Calculations with r2SCAN in the unnamed plane-wave code gave the effective electron mass, minimum direct gap and density of 18 crystals of space group P6_3mc that contain oxygen. These values are collected in the table. Some of these crystals exist only on paper. Calculations of this kind do not show which can be made.

| crystal | electron mass (mₑ) | minimum direct gap (eV) | density (g/cm³) |
|---|---|---|---|
| SrSnO3 | 0.376 | 3.04 | 5.12 |
| HfSiO4 | 0.645 | 5.36 | 3.26 |
| ZnO | 0.182 | 1.16 | 5.73 |
| SiGeO4 | 0.506 | 5.13 | 2.44 |
| YInCO | 0.288 | 1.44 | 6.14 |
| La4MgS6O | 2.765 | 3.27 | 4.86 |
| SrPbO3 | 0.415 | 1.88 | 6.12 |
| TiSiO4 | 2.958 | 4.58 | 1.89 |
| CaHgSO | 0.216 | 1.16 | 6.03 |
| YAlCO | 0.486 | 2.50 | 4.46 |
| CaInAsO | 0.171 | 1.30 | 4.79 |
| Zn2GeO3 | 0.299 | 0.73 | 5.12 |
| SrNiO3 | 1.587 | 1.92 | 5.39 |
| HfGeO4 | 0.690 | 5.19 | 3.46 |
| CaGaAsO | 0.290 | 2.20 | 4.42 |
| La4CdS6O | 6.732 | 2.83 | 5.33 |
| CaAlAsO | 0.322 | 2.96 | 3.54 |
| SnSiO4 | 0.508 | 3.76 | 2.63 |

The effective electron mass ranges from 0.171 mₑ for CaInAsO to 6.732 mₑ for La4CdS6O. Crystals with a larger effective electron mass mostly have a larger minimum direct gap as well. La4CdS6O is an exception. Its effective electron mass is larger than that of SiGeO4, 6.732 mₑ against 0.506 mₑ. Yet its minimum direct gap is smaller, 2.83 eV against 5.13 eV.